Values of electron affinity, band gap and ionisation energy for 15 films that contain lead follow. They were calculated with HSE06@PBE in GPAW 26.7.0. Structures were relaxed beforehand with PBEsol.

```
crystal         crystal structure                    film  electron affinity (eV)  band gap (eV)  ionisation energy (eV)
CdPbO2(010)                P2_1/m                   6.0 Å                   2.792            3.1                   5.856
CaPbF4(010)                P2_1/m                   7.5 Å                   1.608            6.1                   7.719
ZnPbPF(100)                P4/nmm                   5.9 Å                   3.868            1.4                   5.239
CdPbSeS(11-20)                R3m                   6.0 Å                   3.331            2.1                   5.434
PbSe(001)               rock salt                  18.3 Å                   3.593            1.0                   4.630
PbF2(111)                fluorite                   3.4 Å                   2.951            4.9                   7.847
Pb5TeSe4(100)                C2/m                  12.6 Å                   3.796            1.1                   4.894
Pb2TeS(11-20)                P3m1                   4.3 Å                   3.448            1.6                   5.078
Sn2PbO3(010)               P2_1/m                   7.9 Å                   3.294            1.5                   4.839
PbI2(001)                  rutile                   4.7 Å                   3.299            3.3                   6.586
CdPbS2(11-20)                R-3m                   8.0 Å                   3.297            2.0                   5.318
PbCl2(010)                   Pnma                   6.7 Å                   4.229            3.6                   7.847
Sn3PbO8(010)                 Cmmm                  10.3 Å                   7.031            1.4                   8.420
Pb2P2S7(001)                   C2                   7.3 Å                   3.458            3.0                   6.434
SnPbSe2(110)                    –  9 Å, Sn at the surface                   3.841            1.3                   5.187
```

The ionisation energy ranges from 4.630 eV for PbSe(001) to 8.420 eV for Sn3PbO8(010). On the whole, the band gap is larger where the ionisation energy is higher.

The trend does not hold for Sn3PbO8(010) and CdPbO2(010). Sn3PbO8(010) has the higher ionisation energy, 8.420 eV against 5.856 eV, but its band gap is smaller, 1.4 eV against 3.1 eV. Although CaPbF4(010) and PbCl2(010) have almost equal ionisation energy (7.719 eV, 7.847 eV), the band gap is 6.1 eV for CaPbF4(010) and 3.6 eV for PbCl2(010).